**Point defects in crystals that contain carbon and their outward shift of the neighbours and maximum shift of a host atom**

In this section I turn to 11 point defects in crystals that contain carbon. Their outward shift of the neighbours and maximum shift of a host atom, as listed below, come from calculations with PBEsol that I carried out in VASP.

| crystal | crystal structure | defect | mean outward shift of neighbours (Å) | max. shift of a host atom (Å) |
|---|---|---|---|---|
| Zr4CN3 | P4/mmm | Zr vacancy (site 3 of 3), +2.4% biaxial strain in the (001) plane, cell of 31 atoms | 0.093 | 0.11 |
| Hf2MoSiC4 | P3m1 | Si vacancy, cell of 31 atoms | 0.725 | 1.46 |
| Zr2Hf2CN3 | P-3m1 | Zr vacancy, cell of 31 atoms | 0.104 | 0.11 |
| SnC | zinc blende | C vacancy, cell of 31 atoms | -0.074 | 0.07 |
| ZrHfCN | P3m1 | N vacancy, cell of 35 atoms | 0.063 | 0.13 |
| SiC | P3m1 | Si vacancy (site 1 of 5), cell of 39 atoms | 0.261 | 0.32 |
| TaWC2 | P-6m2 | Ta-on-W antisite, cell of 32 atoms | 0.018 | 0.02 |
| Si4GeC3 | P-43m | Si-on-Ge antisite, cell of 32 atoms | -0.018 | 0.02 |
| Si5C | P3m1 | Si vacancy (site 2 of 5), cell of 23 atoms | -0.425 | 0.45 |
| ZrTa2C3 | Immm | C vacancy (site 2 of 2), cell of 29 atoms | 0.092 | 0.13 |
| Si8GeC3 | P3m1 | Si vacancy (site 8 of 8), cell of 35 atoms | -0.428 | 0.49 |

For these crystals, maximum shift of a host atom and outward shift of the neighbours seem to vary independently of one another. The mean maximum shift of a host atom is 0.55 Å for the 5 crystals that contain silicon and 0.10 Å for all the others.